# Calculated minimum direct gap, formation energy and effective electron mass for crystals that contain zinc

Table of minimum direct gap, formation energy and effective electron mass for 11 crystals that contain zinc. The calculations were done in SIESTA with PBEsol. Mean atomic mass comes straight from the formula, not from the calculations.

| crystal | structure | minimum direct gap (eV) | formation energy (eV/atom) | electron mass (mₑ) | mean atomic mass (u) |
|---|---|---|---|---|---|
| SrLaZnSbO6 | F-43m | 2.0 | -2.339 | 0.254 | 51.0 |
| MgZn4O5 | I-4 | 1.3 | -1.783 | 0.197 | 36.6 |
| ZnGe2O5 | Cmcm | 1.8 | -1.565 | 0.236 | 36.3 |
| ZnCdSnO4 | Pmma | 0.5 | -1.498 | 0.149 | 51.5 |
| ScZn2CuS4 | I-42m | 2.1 | -1.003 | 0.696 | 45.9 |
| ZrZnCu2Se3S | P1 | 1.2 | -0.606 | 0.587 | 69.1 |
| ZnIn4CdSe8 | C2 | 0.9 | -0.562 | 0.096 | 90.6 |
| Mg3Zn3N4 | P2/m | 1.0 | -0.539 | 0.200 | 32.5 |
| Mg3Zn2CdTe6 | P3m1 | 1.2 | -0.533 | 0.113 | 90.1 |
| KZnSb | P6_3mc | 0.4 | -0.234 | 0.057 | 75.4 |
| ZnSnAsP | I2_12_12_1 | 0.4 | -0.137 | 0.030 | 72.5 |

Roughly speaking, minimum direct gap follows effective electron mass: a larger effective electron mass mostly goes with a larger minimum direct gap. Compare ZrZnCu2Se3S with ZnGe2O5: effective electron mass is 0.587 mₑ and 0.236 mₑ, minimum direct gap is 1.2 eV and 1.8 eV. So ZrZnCu2Se3S has the larger effective electron mass but the smaller minimum direct gap. Of all crystals in the table, ScZn2CuS4 has the largest effective electron mass (0.696 mₑ) and ZnSnAsP the smallest effective electron mass (0.030 mₑ).

Keep in mind that these calculations say nothing about whether every crystal here can actually be made. Some exist only on paper.